### Crystals that contain ruthenium: calculated density, volume per atom and net spin moment per atom

This entry collects density, volume per atom and net spin moment per atom for 6 crystals that contain ruthenium. The values come from LDA calculations carried out in GPAW.

| crystal | structure | density (g/cm³) | volume per atom (Å³) | net moment per atom (μB) |
|---|---|---|---|---|
| FeRu | CsCl type | 10.9 | 12.00 | 1.294 |
| CoNiRu2 | P-6m2 | 11.4 | 11.63 | 0.163 |
| AlCoRu | half-Heusler | 7.1 | 14.65 | 0.674 |
| FeRu2Sn | Heusler | 11.1 | 14.11 | 0.958 |
| RuS2 | CdI2 type | 5.9 | 15.56 | 0.000 |
| Ba2TaRuO6 | P4/mmm | 8.5 | 12.76 | 0.055 |

- As a rule, though not always, a higher density comes with a smaller volume per atom.
- Compare FeRu2Sn and FeRu: the density is higher for FeRu2Sn (11.1 g/cm³ as opposed to 10.9 g/cm³), yet the volume per atom of FeRu2Sn is larger, at 14.11 Å³ against 12.00 Å³.
- Density is the mean atomic mass divided by the volume per atom. With the mass in u and the volume in Å³, multiplying by 1.6605 gives the density in g/cm³.
- In terms of density, CoNiRu2 comes top with 11.4 g/cm³ and RuS2 bottom with 5.9 g/cm³.